For 11 oxygen interstitials, we calculated the defect formation energy and density of states near the Fermi level. The calculations used r2SCAN and were carried out in VASP 6.6.1.

```
crystal   crystal structure                            defect  defect formation energy (eV)  DOS within 0.4 eV of the Fermi level (states/eV per atom)
ReB2               P6_3/mmc  O interstitial, cell of 55 atoms                           3.0                                                      0.192
VIr3             Cu3Au type  O interstitial, cell of 33 atoms                           1.9                                                      0.593
W3Si5Ge                Fmm2  O interstitial, cell of 28 atoms                           1.7                                                      0.167
Cu3Pt            Cu3Au type  O interstitial, cell of 33 atoms                           0.0                                                      0.382
Ti3WSi8                Amm2  O interstitial, cell of 37 atoms                          −0.7                                                      0.346
TaNbCo6               P-6m2  O interstitial, cell of 25 atoms                          −1.1                                                      0.885
Ga2Ag9Sn              P-3m1  O interstitial, cell of 37 atoms                          −1.2                                                      0.289
LaPd2Ge2             I4/mmm  O interstitial, cell of 26 atoms                          −2.1                                                      0.477
SiGeSn2                P3m1  O interstitial, cell of 33 atoms                          −2.3                                                      0.099
Si4GeC                 P3m1  O interstitial, cell of 25 atoms                          −3.1                                                      0.072
Ti                      hcp  O interstitial, cell of 37 atoms                          −6.2                                                      1.084
```

The O interstitial in Ti has the highest density of states near the Fermi level in the table. The lowest belongs to the O interstitial in Si4GeC. The defect formation energy and the density of states near the Fermi level do not follow each other in any obvious way. Split the table in two. The 4 crystals that contain silicon average 0.171 states/eV per atom in density of states near the Fermi level, and the remaining ones average 0.557 states/eV per atom. These are neutral defects. The energies take the pure elements as the source and sink of atoms.